For 16 crystals of four elements I have put together the density and minimum optical phonon frequency below. None of these numbers are measured. They come from SevenNet-0 calculations run in SevenNet.

```
crystal    structure  density (g/cm³)  min. optical phonon at Γ (cm⁻¹)
K2CuPbCl6      Fm-3m             3.20                            -55.0
Ca2VCoO6      P4/mmm             4.32                           -191.2
Zr6Al2CO        C2/m             5.89                             80.8
PdPtSiGe      P2_1/m            10.41                             42.0
BaHfTi2O6      I-42m             6.97                           -202.1
Mg4HfTiO8     P222_1             4.65                             90.0
TiMoCN           R3m             7.04                             45.4
Zr4HfC2N3     I4/mmm             8.09                             79.8
ZrTi2NbO8       Imm2             4.79                             77.3
NaFe4BiO8        R3m             5.54                             95.8
La2AlRuO6        R-3             6.93                             82.0
Sr2RuSnO6       I4/m             6.14                            -81.2
Li2TaBiO6         R3             7.24                            129.8
TiPbSeO2      P4/mmm             7.42                           -423.1
KNb2BiO6       I-42m             6.56                            -81.5
CsLiSO          P3m1             2.92                            -79.9
```

The minimum optical phonon frequency is highest for Li2TaBiO6 (129.8 cm⁻¹) and lowest for TiPbSeO2 (-423.1 cm⁻¹). I could not find any clear connection between the minimum optical phonon frequency and the density in these crystals. Although Sr2RuSnO6 and CsLiSO hardly differ in minimum optical phonon frequency (-81.2 cm⁻¹, -79.9 cm⁻¹), they differ clearly in density (6.14 g/cm³, 2.92 g/cm³). Before you use these phonon frequencies, keep in mind that any negative value stands for an imaginary frequency. Such a frequency shows that the structure given here is not stable. One caution: a calculation of this kind does not show that a crystal can be made. Some of the ones here exist only on paper.